Calculated maximum zone-centre phonon frequency without LO shift and lattice parameter b of crystals of space group Pnc2

For 9 crystals of space group Pnc2, the maximum zone-centre phonon frequency without LO shift and lattice parameter b were calculated with MACE-MPA-0, using MACE 0.3.16. The results are gathered in the table below.

```
crystal    max. phonon at Γ, no LO shift (cm⁻¹)  b (Å)
TaNbAl2O8                                   798  4.534
SnSiO4                                      789  4.541
TiVO4                                       715  4.577
Sc2TaNbO8                                   813  4.602
NbAlO4                                      830  4.646
Y2TaNbO8                                    805  4.681
Ti2TaNbO8                                   641  4.702
TiNbO4                                      535  4.768
ScTaO4                                      825  4.812
```

Of all the crystals listed, NbAlO4 has the highest maximum zone-centre phonon frequency without LO shift, at 830 cm⁻¹. The lowest maximum zone-centre phonon frequency without LO shift belongs to TiNbO4, at 535 cm⁻¹. The lattice parameter b and the maximum zone-centre phonon frequency without LO shift seem to vary independently of each other in this table. Among the crystals, 3 contain titanium. Their mean maximum zone-centre phonon frequency without LO shift is 630 cm⁻¹, against 810 cm⁻¹ for the other crystals.